This table collects band gap, electron affinity and ionisation energy for 11 films with (100) faces, each calculated with SCAN in VASP 6.6.1. The structures used here had earlier been relaxed with r2SCAN.

| crystal | crystal structure | film | band gap (eV) | electron affinity (eV) | ionisation energy (eV) |
|---|---|---|---|---|---|
| ZrHfS4(100) | I-4m2 | 7.6 Å | 1.07 | 4.92 | 6.0 |
| GaAlAs2(100) | Pmn2_1 | 6.0 Å | 0.56 | 4.88 | 5.4 |
| Al2BAsP2(100) | Imm2 | 7.3 Å | 1.23 | 4.57 | 5.8 |
| In3SbAs2(100) | I-4m2 | 6.6 Å | 0.40 | 4.42 | 4.8 |
| Ag3PSe4(100) | Pmn2_1 | 15.7 Å | 1.19 | 4.33 | 5.5 |
| Al5As3P2(100) | I-4m2 | 7.9 Å | 1.52 | 4.22 | 5.7 |
| Si3Sn(100) | P2/m | 22.8 Å, H-capped | 0.50 | 3.94 | 4.4 |
| AlIn2SbAs2(100) | Imm2 | 4.4 Å | 1.55 | 3.74 | 5.3 |
| HfO2(100) | Pca2_1 | 7.8 Å | 4.54 | 2.94 | 7.5 |
| GeSiC2(100) | P-4m2 | 7.9 Å, H-capped | 2.43 | 2.46 | 4.9 |
| Li2SO4(100) | P2_1/c | 8.1 Å | 6.64 | 0.88 | 7.5 |

As a rule, the entries with a larger electron affinity are those with a smaller band gap. Compare Al2BAsP2(100) with Si3Sn(100). Al2BAsP2(100) has the larger electron affinity, 4.57 eV against 3.94 eV, and still its band gap of 1.23 eV is larger than the 0.50 eV of Si3Sn(100). Averaged over the 5 crystals that contain arsenic, the electron affinity is 4.37 eV. The remaining crystals average 3.25 eV.